## Crystals of four elements: calculated net spin moment per atom and density

The table below gives net spin moment per atom and density for 8 crystals of four elements. All values were obtained from PBEsol calculations carried out in the unnamed code.

| crystal | structure | net moment per atom (μB) | density (g/cm³) |
|---|---|---|---|
| Mn2FeCuO6 | R3 | 0.10 | 5.73 |
| ZrCrN2Cl | F222 | 0.00 | 4.61 |
| Na2GaNiF7 | Imma | 0.18 | 3.78 |
| TiNb2Co4Ag | R-3m | 0.29 | 8.99 |
| MnGaInTe4 | I-4 | 0.71 | 5.65 |
| Ba2VCrO6 | P4/mmm | 0.19 | 6.67 |
| FeNi3Pd3Pt | P-4m2 | 0.75 | 12.10 |
| Co3Cu2Ag2Rh | P1 | 0.70 | 10.14 |

Crystals with a higher density tend to have a larger net spin moment per atom as well, although the trend is not strict. An example that departs from the trend is TiNb2Co4Ag. Its density of 8.99 g/cm³ lies above the 5.65 g/cm³ of MnGaInTe4, yet its net spin moment per atom is smaller: 0.29 μB against 0.71 μB.

A similar density does not imply a similar net spin moment per atom, as Mn2FeCuO6 and MnGaInTe4 show: 5.73 g/cm³ and 5.65 g/cm³ in density, but 0.10 μB and 0.71 μB in net spin moment per atom. The values of the density span a range between Na2GaNiF7, at 3.78 g/cm³, and FeNi3Pd3Pt, at 12.10 g/cm³.